We ran r2SCAN-L calculations in VASP for 7 crystals that contain oxygen, and the table gives their effective electron mass and volume per atom.

```
crystal     structure  electron mass (mₑ)  volume per atom (Å³)
Ge3Se4O2           P1               0.400                  23.4
AsNO       I2_12_12_1               0.505                  14.9
CuScO2           R-3m               0.731                  12.8
RbAlC2O6          R-3               1.497                  12.1
SiGeSn2O8       I-4m2               0.239                  11.1
Mg2GeSnO6        C2/m               0.285                  10.1
BeO          P4_2/mnm               0.594                   7.2
```

Sorting the crystals by volume per atom leaves the effective electron masses without a clear trend. For the 3 crystals that contain germanium, the mean effective electron mass is 0.308 mₑ. For all other crystals it is 0.832 mₑ.